Each row of the table is one of 8 films with (110) faces that contain copper. The mean nearest-neighbour distance and surface energy are given for each. The calculations used EAM and were run in LAMMPS.

```
crystal       crystal structure    film  mean nearest-neighbour distance (Å)  surface energy (J/m²)
NiCu3(110)                 Pmmm   6.1 Å                                 2.50                    2.2
TiCu(110)                P4/nmm   4.4 Å                                 2.61                    1.5
Cu(110)                     fcc   8.9 Å                                 2.51                    1.5
Zr2Cu(110)                 C2/m   6.0 Å                                 2.73                    1.4
NiCu(110)                P4/mmm   5.2 Å                                 2.50                    1.7
CoCu2Ag(110)             P4/mmm   7.6 Å                                 2.53                    1.4
Fe2NiCu(110)             P4/mmm   5.4 Å                                 2.50                    1.6
CuAu(110)                P4/mmm  10.3 Å                                 2.64                    1.4
```

Now compare mean nearest-neighbour distance and surface energy. Crystals with a larger mean nearest-neighbour distance mostly have a lower surface energy. This is a tendency, not a strict rule. Here is a case that breaks the rule. TiCu(110) has a mean nearest-neighbour distance of 2.61 Å, CoCu2Ag(110) one of 2.53 Å. So the mean nearest-neighbour distance is larger for TiCu(110). Its surface energy is 1.5 J/m², though, and that is higher than 1.4 J/m² for CoCu2Ag(110).